The table below summarises the effective electron mass, basal-plane lattice thermal conductivity at 300 K and shear modulus of 15 crystals that contain boron. All values were obtained from PBEsol calculations performed in VASP.

```
crystal   structure  electron mass (mₑ)  basal-plane lattice thermal conductivity at 300 K (W/(m K))  shear modulus (GPa)
BN         wurtzite               0.408                                                        728.6                  390
AlB2N3        I-4m2               0.428                                                        224.7                  222
B3SbAsP        P3m1               0.312                                                        196.7                  114
GaB2P3        I-4m2               0.329                                                         99.6                  101
AlGa2BN4      P-42m               0.289                                                         88.7                  141
Al2BSbP2       P3m1               0.353                                                         63.9                   53
GaInB2N4        I-4               0.405                                                         38.9                  150
AlGaB2N4        R3m               0.407                                                         34.6                  136
InBO3          R-3c               0.435                                                         15.9                   72
CaSnB2O6        R-3               0.686                                                         12.0                   60
AgBO2         I-42d               0.480                                                          7.8                   84
LiGeBS4         I-4               1.035                                                          7.8                   23
LiPbBO4         I-4               0.591                                                          6.8                   34
ScBS3          R-3c               0.795                                                          3.4                   33
ScBSe3         R-3c               0.730                                                          2.4                   28
```

On the whole, the data show a positive tendency, with a higher shear modulus mostly found alongside a higher basal-plane lattice thermal conductivity at 300 K. One exception is B3SbAsP relative to GaInB2N4. The basal-plane lattice thermal conductivity at 300 K is 196.7 W/(m K) for B3SbAsP and 38.9 W/(m K) for GaInB2N4, but the shear modulus of B3SbAsP, 114 GPa, is lower than the 150 GPa of GaInB2N4. The mean basal-plane lattice thermal conductivity at 300 K is 223.1 W/(m K) for the 5 crystals that contain nitrogen and 41.6 W/(m K) for all others. Values of the basal-plane lattice thermal conductivity at 300 K range from 2.4 W/(m K) for ScBSe3 to 728.6 W/(m K) for BN.